### Exercise: density, minimum direct gap and formation energy of crystals that contain zinc

Below are 10 crystals that contain zinc. Their density, minimum direct gap and formation energy were computed at the PBE+D3(BJ) level with VASP 6.6.1.

| crystal | structure | density (g/cm³) | minimum direct gap (eV) | formation energy (eV/atom) |
|---|---|---|---|---|
| ZnCdSeS | P3m1 | 5.0 | 0.635 | -0.624 |
| ZnHg2Te3 | C2 | 8.2 | 0.748 | -0.145 |
| ZnSe | wurtzite | 5.3 | 1.341 | -0.650 |
| MgZnO2 | P3m1 | 4.2 | 1.777 | -2.098 |
| MgZn2Sn3O6 | Pm | 5.4 | 1.603 | -1.406 |
| ZnS | wurtzite | 4.2 | 2.238 | -0.863 |
| MgZnO2 | I4_1/amd | 5.2 | 3.053 | -2.114 |
| ZnBe3O4 | I-42m | 4.1 | 4.412 | -2.373 |
| Zn2PI | R3m | 4.8 | 0.861 | -0.347 |
| MgZnSn2O4 | P4/nmm | 5.5 | 1.575 | -1.548 |

Of all the crystals, ZnBe3O4 has the largest minimum direct gap, with 4.412 eV. At the other end stands ZnCdSeS, with 0.635 eV. Next we compare the formation energy with the minimum direct gap. Crystals with a higher formation energy mostly have a smaller minimum direct gap. ZnS and MgZnSn2O4 run against this tendency. Although ZnS has the higher formation energy (-0.863 eV/atom, compared with -1.548 eV/atom for MgZnSn2O4), its minimum direct gap of 2.238 eV is larger than the 1.575 eV of MgZnSn2O4. Of the crystals in the table, 5 contain oxygen. Their average minimum direct gap is 2.484 eV. For the remaining crystals the average is 1.165 eV.